## Calculated values of band gap, ionisation energy and electron affinity for films that contain phosphorus

For 8 films that contain phosphorus, the table gives the band gap, ionisation energy and electron affinity as we calculate them with SCAN, using GPAW 26.7.0. All structures have already been relaxed with PBEsol, and we use them as they are.

```
crystal           crystal structure    film  band gap (eV)  ionisation energy (eV)  electron affinity (eV)
GaBP2(11-20)                   P3m1   5.2 Å          0.229                    5.55                     5.3
AlP(110)                zinc blende   5.8 Å          0.578                    5.80                     5.2
Al2GaAsP2(11-20)               P3m1   5.9 Å          0.566                    5.67                     5.1
Al3Ga2As3P2(010)                 Cm   7.9 Å          1.423                    5.63                     4.2
Ga2AsP(11-20)                   R3m   7.8 Å          1.317                    5.39                     4.1
AlGaSbP(11-20)                 P3m1  12.3 Å          0.934                    4.92                     4.0
AlBPN(11-20)                    R3m   9.5 Å          1.354                    5.25                     3.9
AlGa2P3(100)                   Imm2   3.9 Å          2.258                    6.01                     3.7
```

The electron affinity tends to fall as the band gap rises: where the band gap is larger, the electron affinity is mostly smaller. The tendency does not hold for Al3Ga2As3P2(010) and AlGaSbP(11-20). Although Al3Ga2As3P2(010) has the larger band gap of the two, 1.423 eV against 0.934 eV, its electron affinity of 4.2 eV is larger than the 4.0 eV of AlGaSbP(11-20). Of all entries, AlGa2P3(100) shows the largest band gap (2.258 eV) and GaBP2(11-20) the smallest band gap (0.229 eV).